Below are maximum zone-centre phonon frequency without LO shift and volume per atom for 15 crystals that contain nickel. They come from calculations with PET-OMat-S, carried out in UPET.

```
crystal,"max. phonon at Γ, no LO shift (cm⁻¹)",volume per atom (Å³)
CeFeNiSi (Cmcm),414,16.18
Ti2AlNi2Sb (R3m),317,16.54
GaNiIrBi (Pmn2_1),236,18.32
FeCoNiPt (Pmmm),239,12.39
NiCuTeSe (R3m),185,17.85
Ga2NiPt4Re (R-3m),225,14.97
In3NiSn (Cm),201,23.67
Fe2NiRu (P4/mmm),250,12.38
Ni2Ag7Sn3 (P3m1),225,18.77
NiRu2Mo (P2/m),264,13.76
HfCoNiSi2 (P4/nmm),509,13.45
MnZnNiO4 (Imma),640,10.60
Co2Ni2Pt (R3m),275,12.09
Fe3NiP2 (Pmn2_1),452,11.04
FeCo3Ni3Ge (P4mm),279,11.15
```

There is a tendency for the maximum zone-centre phonon frequency without LO shift to go down as the volume per atom goes up, with some exceptions. CeFeNiSi and Fe2NiRu go against this tendency. CeFeNiSi has the larger volume per atom (16.18 Å³ against 12.38 Å³), yet its maximum zone-centre phonon frequency without LO shift is higher (414 cm⁻¹ against 250 cm⁻¹). Averaged over the 4 crystals that contain cobalt, the volume per atom is 12.27 Å³. For the rest it is 15.83 Å³. The volume per atom is largest for In3NiSn, with 23.67 Å³, and smallest for MnZnNiO4, with 10.60 Å³.

The calculations do not establish that each of these crystals can be made. Some of them are, for now, only on paper.